## Crystals that contain lead and their elastic constant C13, minimum optical phonon frequency and bulk modulus

The elastic constant C13, minimum optical phonon frequency and bulk modulus given below for 17 crystals that contain lead were obtained from PET-OMAD-S calculations performed with UPET 0.3.1. The mean atomic mass listed in the table is not a calculated quantity but follows directly from the chemical formula.

```
crystal     structure  C13 (GPa)  min. optical phonon at Γ (cm⁻¹)  mean atomic mass (u)  bulk modulus (GPa)
Ag3Pb3AsP2        P-6      60.52                             49.8                120.23                  71
SnPbTeS           R3m      38.11                             43.1                121.39                  46
K4PbTe3        I4/mcm      13.86                            -56.2                 93.30                  18
ZnPb2Te2S       P-3m1      36.51                             35.7                127.84                  51
ZnPbSe2          R-3m      46.89                             38.4                107.63                  62
SrPb3Se2S2       R-3m      39.26                             35.9                116.41                  49
SiGePbC          P3m1      39.97                             48.3                 79.98                  79
Ge2SnPb3         P3m1      27.98                             16.3                147.59                  37
PtPb        NiAs type      74.12                             71.0                201.14                  98
Na2Li4HgPb     P4/mmm      15.42                             40.3                 60.19                  21
Si14GePb        P-42m      59.32                             58.2                 42.06                  80
Ge2SnPb2          R3m      31.34                             10.1                135.67                  39
LaAgPb2        P4/nmm      39.20                             25.1                165.29                  51
Ge7Pb5             P3      28.25                             22.9                128.70                  43
GeSnPb4          P3m1      23.29                             12.9                170.02                  32
GePb2C           P3m1      39.61                             38.2                124.76                  51
GePbTeSe          R3m      28.15                             47.3                121.60                  41
```

PtPb shows the highest bulk modulus of all entries, 98 GPa. At the other end of the range lies K4PbTe3, with 18 GPa. On the whole, the bulk modulus tends to be higher where the elastic constant C13 is higher. A comparison of SrPb3Se2S2 and ZnPb2Te2S runs against this tendency. SrPb3Se2S2 has the higher elastic constant C13 of the two (39.26 GPa against 36.51 GPa), while its bulk modulus (49 GPa) is lower than that of ZnPb2Te2S (51 GPa). Any negative phonon frequency in the table should be read as an imaginary one, indicating that the structure is not stable as given.